We calculate the effective electron masses of 10 crystals of space group P3m1. We use r2SCAN and run the calculations in VASP. The table below shows the results. We take the structures as relaxed with PBE+D3(BJ). The formula fixes the mean atomic mass. The calculations do not produce it.

```
crystal     mean atomic mass (u)  electron mass (mₑ)
ZrSnS4                     56.36               0.571
ZrSnSe2S2                  72.00               0.516
Zr4HfSe5S5                 73.24               0.574
SnSeS                      76.58               0.327
Mo2Se3S                    76.81               0.638
Ga3InSe4                   79.98               0.122
GaIn3Se3S                  85.39               0.124
ZrSnSe4                    87.64               0.466
In4Se3S                    91.03               0.122
In4TeSe2S                  97.11               0.101
```

The effective electron mass of Mo2Se3S is 0.638 mₑ. This is the largest value here. The smallest value belongs to In4TeSe2S, at 0.101 mₑ. Crystals with a higher mean atomic mass mostly have a smaller effective electron mass. An exception is Mo2Se3S against ZrSnSe2S2: Mo2Se3S has the higher mean atomic mass of the two (76.81 u against 72.00 u), yet its effective electron mass of 0.638 mₑ is larger than that of ZrSnSe2S2 (0.516 mₑ). Compare SnSeS with Mo2Se3S. The mean atomic mass is almost equal (76.58 u and 76.81 u). The effective electron mass is not (0.327 mₑ and 0.638 mₑ). The mean effective electron mass is 0.117 mₑ for the 4 crystals that contain indium and 0.515 mₑ for all others.